Calculated Debye temperature and elastic constant C33 for crystals that contain tantalum

Here are Debye temperature and elastic constant C33 for 12 crystals that contain tantalum. None of these are measured. They were calculated with PET-OMat-S in UPET.

\begin{tabular}{lrrr}
\hline
crystal & structure & elastic Debye temperature (K) & C33 (GPa) \\
\hline
TaWMo2N4 & P3m1 & 629 & 716.72 \\
Ta4NbC4 & I4/m & 506 & 585.27 \\
TaB2 & R-3m & 639 & 492.27 \\
ZrTa5C6 & P-3m1 & 552 & 487.25 \\
HfTaVC3 & P3m1 & 599 & 480.01 \\
ZrTaNb2N4 & P4mm & 493 & 458.60 \\
Ta2CrC2 & R-3m & 467 & 394.06 \\
TaVB2 & R-3m & 578 & 370.54 \\
TaNbRu6 & P4/mmm & 413 & 351.66 \\
Ta3NbMo4 & P4/mmm & 282 & 345.12 \\
TaGeC2 & R3m & 425 & 335.12 \\
Ta2PdO6 & P4\_2/mnm & 418 & 316.11 \\
\hline
\end{tabular}

The Debye temperature ranges from 282 K for Ta3NbMo4 to 639 K for TaB2. There is a tendency here. A higher elastic constant C33 mostly means a higher Debye temperature. The tendency does not hold for Ta4NbC4 and HfTaVC3. The elastic constant C33 is 585.27 GPa for Ta4NbC4 and 480.01 GPa for HfTaVC3. The Debye temperature is 506 K for Ta4NbC4 and 599 K for HfTaVC3, so lower for Ta4NbC4. The same happens with ZrTaNb2N4 and TaVB2. Here ZrTaNb2N4 has a higher elastic constant C33 of 458.60 GPa, while TaVB2 has 370.54 GPa. Still, the Debye temperature of ZrTaNb2N4 is lower: 493 K, compared with 578 K for TaVB2. Consider the 4 crystals that contain niobium. On average their Debye temperature is 424 K. The remaining crystals average 538 K.